## Crystals of space group P4/mmm compared by density, basal-plane product of resistivity and mean free path and c-axis Drude plasma energy

Here we compare 7 crystals of space group P4/mmm by their density, basal-plane product of resistivity and mean free path and c-axis Drude plasma energy. The values are not measured but calculated, with PBEsol in Quantum ESPRESSO.

<table>
<tr><th>crystal</th><th>density (g/cm³)</th><th>basal-plane product of resistivity and mean free path (×10⁻¹⁶ Ω m²)</th><th>c-axis Drude plasma energy (eV)</th></tr>
<tr><td>Ti2GaMo</td><td>7.08</td><td>10.324</td><td>3.49</td></tr>
<tr><td>Nb2CuRu</td><td>9.63</td><td>7.859</td><td>3.67</td></tr>
<tr><td>Al2CoRh</td><td>7.29</td><td>17.943</td><td>4.26</td></tr>
<tr><td>Ni3Pd</td><td>10.17</td><td>4.841</td><td>5.87</td></tr>
<tr><td>CoAu</td><td>15.34</td><td>7.281</td><td>6.72</td></tr>
<tr><td>PdPt</td><td>16.99</td><td>3.932</td><td>7.48</td></tr>
<tr><td>AlPb</td><td>8.08</td><td>6.490</td><td>10.20</td></tr>
</table>

- Of all the crystals listed, PdPt has the highest density (16.99 g/cm³) and Ti2GaMo the lowest (7.08 g/cm³).
- There is a tendency for basal-plane product of resistivity and mean free path and density to run in opposite directions: a larger basal-plane product of resistivity and mean free path generally comes with a lower density.
- Compare Nb2CuRu with AlPb. The basal-plane product of resistivity and mean free path of Nb2CuRu is 7.859 ×10⁻¹⁶ Ω m², that of AlPb 6.490 ×10⁻¹⁶ Ω m², and yet the density of Nb2CuRu (9.63 g/cm³) is higher than that of AlPb (8.08 g/cm³).